Computed effective hole mass and minimum optical phonon frequency for a set of crystals of space group Amm2

Listed below are the effective hole mass and minimum optical phonon frequency of 11 crystals of space group Amm2, each of them calculated at the PBEsol level with VASP 6.6.1.

\begin{tabular}{lrr}
\hline
crystal & hole mass (mₑ) & min. optical phonon at Γ (cm⁻¹) \\
\hline
AlGaB2N4 & 0.62 & 196.8 \\
Mg4H7F & 1.29 & 128.0 \\
ZnBe3O4 & 1.32 & 103.9 \\
Si7Ge & 0.20 & 86.1 \\
Al3InP4 & 0.30 & 63.8 \\
GaIn3P4 & 0.14 & 51.4 \\
TaPb2BiO6 & 0.60 & 41.1 \\
Mg3ZnTeSe2S & 0.43 & 40.1 \\
Ti2SnPbO6 & 0.45 & 20.2 \\
TiSnO3 & 0.44 & -54.3 \\
Ba3SnO4 & 0.66 & -245.0 \\
\hline
\end{tabular}

In this table, the minimum optical phonon frequency and the effective hole mass do not appear to be related in any clear way. Within this set, AlGaB2N4 has the highest minimum optical phonon frequency, at 196.8 cm⁻¹, whereas Ba3SnO4 has the lowest minimum optical phonon frequency, at -245.0 cm⁻¹. Averaging the minimum optical phonon frequency separately gives -93.0 cm⁻¹ for the 3 crystals that contain tin and 88.9 cm⁻¹ for the rest of the table. The phonon frequencies listed in the table follow the usual convention, by which an imaginary frequency is given as a negative number, and the presence of such a mode means that the structure is unstable in this form. These results say nothing about whether each crystal can be made in practice, and some of the structures considered are purely hypothetical.